## Computed electron affinity, ionisation energy, mean nearest-neighbour distance and minimum direct gap of films that contain silicon

The table below lists the electron affinity, ionisation energy, mean nearest-neighbour distance and minimum direct gap of 13 films that contain silicon, calculated with PBEsol in VASP 6.6.1.

```
crystal         crystal structure                               film  electron affinity (eV)  ionisation energy (eV)  mean nearest-neighbour distance (Å)  minimum direct gap (eV)
HfSi2C3(110)               Cmc2_1                              5.0 Å                     2.7                    3.77                                1.876                    1.176
LiInSi2O6(001)               C2/c                              5.1 Å                     4.7                    6.05                                1.689                    1.319
Sc2TiSiO7(010)                 Cm                              4.3 Å                     2.1                    5.34                                1.774                    3.286
BeSiAs2(110)                I-42d                             15.1 Å                     4.8                    5.12                                2.261                    0.990
ZnSiN2(100)                Pna2_1                              7.9 Å                     3.6                    5.65                                1.747                    2.077
Ga2SiGeO7(010)                 Cm                              8.2 Å                     4.9                    7.76                                1.729                    2.993
MgSiP2(010)                Pna2_1                              4.0 Å                     4.3                    5.95                                2.232                    1.663
Si4Cl(111)                      –  13 Å, H-capped, Cl at the surface                     4.9                    5.62                                2.235                    1.512
Si2N2O(010)                Cmc2_1                             11.0 Å                     3.5                    6.62                                1.655                    3.246
GaSiO3(11-20)               P-31m                              9.4 Å                     4.2                    7.42                                1.767                    3.267
ZnSiP2(110)                 I-42d                              9.5 Å                     4.7                    5.55                                2.248                    1.081
HfSiC2(11-20)                P3m1                              8.3 Å                     3.1                    4.02                                1.939                    1.067
SnSiO4(010)                P2_1/c                              6.8 Å                     5.9                    7.92                                1.786                    2.020
```

- The largest mean nearest-neighbour distance in the set belongs to BeSiAs2(110) (2.261 Å), and the smallest belongs to Si2N2O(010) (1.655 Å).
- On the whole, the mean nearest-neighbour distance runs against the minimum direct gap. Where the minimum direct gap is larger, the mean nearest-neighbour distance is usually smaller.
- Compare Sc2TiSiO7(010) with LiInSi2O6(001). The former has the larger minimum direct gap, 3.286 eV against 1.319 eV, but its mean nearest-neighbour distance is larger, 1.774 Å against 1.689 Å.
- A similar exception holds for MgSiP2(010) compared with HfSi2C3(110): with 1.663 eV against 1.176 eV, MgSiP2(010) has the larger minimum direct gap, but its mean nearest-neighbour distance is larger, at 2.232 Å as opposed to 1.876 Å for HfSi2C3(110).